### Crystals of space group Pm-3 that contain tin: lattice parameter a, formation energy and density

Using GPAW at the PBEsol level, we calculated the lattice parameter a, formation energy and density of 6 crystals of space group Pm-3 that contain tin. The values are listed below. The mean atomic mass is determined by the formula and does not depend on the calculations.

| crystal | a (Å) | formation energy (eV/atom) | mean atomic mass (u) | density (g/cm³) |
|---|---|---|---|---|
| Ta6SnPb | 5.286 | 0.065 | 176.45 | 15.867 |
| Ta6SnSb | 5.252 | -0.126 | 165.77 | 15.199 |
| Ta6GeSn | 5.195 | -0.125 | 159.63 | 15.122 |
| Nb6SnPb | 5.276 | -0.094 | 110.42 | 9.989 |
| Nb6InSn | 5.253 | -0.125 | 98.87 | 9.062 |
| Nb6AlSn | 5.198 | -0.204 | 87.89 | 8.315 |

As the formation energy becomes higher, the lattice parameter a mostly becomes larger too, with some exceptions. The trend does not hold everywhere. Compare Ta6GeSn and Ta6SnSb, with a formation energy of -0.125 eV/atom and -0.126 eV/atom respectively. Although Ta6GeSn has the higher formation energy, its lattice parameter a of 5.195 Å is smaller than the 5.252 Å found for Ta6SnSb. Of the crystals in the table, Ta6SnPb has the largest lattice parameter a (5.286 Å) and Ta6GeSn the smallest lattice parameter a (5.195 Å).